### Tabulated maximum shift of a host atom and gap between filled and empty levels of point defects in crystals that contain oxygen

Listed below are 11 point defects in crystals that contain oxygen together with their maximum shift of a host atom and gap between filled and empty levels. These values were obtained from r2SCAN+rVV10 calculations in the unnamed code.

| crystal | crystal structure | defect | max. shift of a host atom (Å) | gap between filled and empty levels (eV) |
|---|---|---|---|---|
| MgH2O2 | P-3m1 | O vacancy, cell of 44 atoms | 0.92 | 5.3 |
| CaTi2PbO6 | P4mm | Pb-on-Ca antisite, cell of 40 atoms | 0.15 | 2.3 |
| Zn2SiO4 | I-42d | Si interstitial, cell of 29 atoms | 1.30 | 1.7 |
| ZrHf3O8 | P-4m2 | Zr interstitial, cell of 49 atoms | 0.20 | 1.1 |
| Mg6NiO8 | Fm-3m | Mg interstitial, cell of 31 atoms | 0.24 | 0.5 |
| CoAgO2 | P6_3/mmc | Co vacancy, cell of 31 atoms | 0.14 | 0.2 |
| Li2VAlO4 | Pmmn | Li-on-V antisite, cell of 32 atoms | 0.23 | 0.0 |
| Mn2O3 | Ia-3 | H interstitial, cell of 41 atoms | 0.11 | 0.0 |
| WO3 | P4/ncc | O vacancy (next to 1 W), cell of 31 atoms | 0.56 | 0.0 |
| Ca3SnO | Pm-3m | Ca vacancy, cell of 34 atoms | 0.18 | 0.0 |
| YTaPb2O6 | Amm2 | Pb interstitial, cell of 31 atoms | 0.98 | 0.0 |

Within this set of crystals, the maximum shift of a host atom shows no evident dependence on the gap between filled and empty levels.